### Worked example: lattice parameter a and density of crystals of space group I-4

Consider the 11 crystals of space group I-4 in the table below, whose lattice parameter a and density have been obtained from BEEF-vdW calculations run in VASP. The mean atomic mass is fixed by the formula, so it is not among the calculated results.

```
crystal      a (Å)  density (g/cm³)  mean atomic mass (u)
MgCdGe2P4     5.82             3.66                  50.7
ZnCuAgSnS4    5.59             4.47                  60.5
ZrAlAgTe4     6.46             4.81                 105.2
MgBeGe2As4    5.71             4.28                  59.8
HfGe2SnO8     4.89             7.33                  47.5
AlAgSnTe4     6.43             5.11                 109.1
Cu2ZnSnS4     5.51             4.37                  54.9
MgCdSi2P4     5.74             3.06                  39.6
MgCuAgSiSe4   5.84             4.54                  67.5
MgCdSn2P4     5.98             3.96                  62.3
ZnBeGe2N4     4.41             5.38                  34.5
```

Of all the crystals in the table, ZrAlAgTe4 has the largest lattice parameter a, 6.46 Å, and ZnBeGe2N4 the smallest, 4.41 Å. There is a general tendency for the mean atomic mass to be higher in crystals whose lattice parameter a is larger, even if not every pair follows it. One exception is MgCdGe2P4 compared with ZnCuAgSnS4. Its lattice parameter a of 5.82 Å exceeds the 5.59 Å of ZnCuAgSnS4, while its mean atomic mass of 50.7 u is lower than the 60.5 u of ZnCuAgSnS4. Consider MgCdSi2P4 5.74 Å, MgCdGe2P4 5.82 Å, MgCdSn2P4 5.98 Å. Here one element moves down its group while the rest stays the same, and the lattice parameter a grows with every step.